## Crystals that contain strontium: elastic constant C33 and band gap

For 8 crystals that contain strontium, the elastic constant C33 and band gap below were calculated with PBEsol in SIESTA 5.4.2.

| crystal | structure | C33 (GPa) | band gap (eV) |
|---|---|---|---|
| SrFeO2 | P4/mmm | 156.7 | 0.0 |
| BaSrAsCl | P4/mmm | 111.9 | 0.0 |
| Sr2Y2P2C | P-6m2 | 98.9 | 0.0 |
| Sr5AlCd4 | P4/mmm | 47.2 | 0.0 |
| BaSrBiCl | P4/mmm | 92.4 | 0.0 |
| BaSrSbCl | P4/mmm | 97.6 | 0.0 |
| SrLiN | P4_2/mmc | 115.3 | 0.3 |
| SrZrO3 | P4/mbm | 357.1 | 3.2 |

SrZrO3 has the highest elastic constant C33 in the table, 357.1 GPa. Sr5AlCd4 has the lowest elastic constant C33, 47.2 GPa. As a tendency, the elastic constant C33 is higher where the band gap is larger. Compare SrLiN and SrFeO2: SrLiN has the larger band gap (0.3 eV, 0.0 eV), but the lower elastic constant C33 (115.3 GPa, 156.7 GPa). Across BaSrAsCl 111.9 GPa, BaSrSbCl 97.6 GPa, BaSrBiCl 92.4 GPa, where one element moves down its group, the elastic constant C33 drops step by step.